## Formation energy, band gap and mean nearest-neighbour distance of crystals of space group I-42m

This entry covers 12 crystals of space group I-42m. Their formation energy, band gap and mean nearest-neighbour distance were calculated with r2SCAN, using VASP.

```
crystal,formation energy (eV/atom),band gap (eV),mean nearest-neighbour distance (Å)
Rb3TaO8,-1.5971,3.79,1.8779
SrSn2PbO6,-2.0586,2.21,2.1703
Be3HgO4,-2.0558,2.04,1.7557
NaLaGe2O6,-2.3726,1.88,2.0113
Rb3VO8,-1.4475,1.47,1.8351
ZnIn2Te4,-0.5023,1.07,2.7119
Ag3AsS4,-0.1517,0.78,2.3311
VCu3O4,-1.3763,0.44,1.8631
InAgSn2O6,-1.4304,0.33,2.1146
Al3Co4SiGe4,-0.1847,0.00,2.3861
Zr4Ag4Si5Ge3,-0.3532,0.00,2.7080
CoCu2GeSe4,-0.3214,0.00,2.3943
```

The formation energy is highest for Ag3AsS4, with −0.1517 eV/atom. It is lowest for NaLaGe2O6, with −2.3726 eV/atom. The band gap tends to fall as the formation energy rises. Some crystals do not follow this. Compare Rb3TaO8 with NaLaGe2O6. The formation energy of Rb3TaO8 is higher, at −1.5971 eV/atom versus −2.3726 eV/atom. Its band gap, at 3.79 eV versus 1.88 eV, is larger all the same. Averaged over the 7 crystals that contain oxygen, the formation energy is −1.7626 eV/atom. Averaged over all others, it is −0.3027 eV/atom.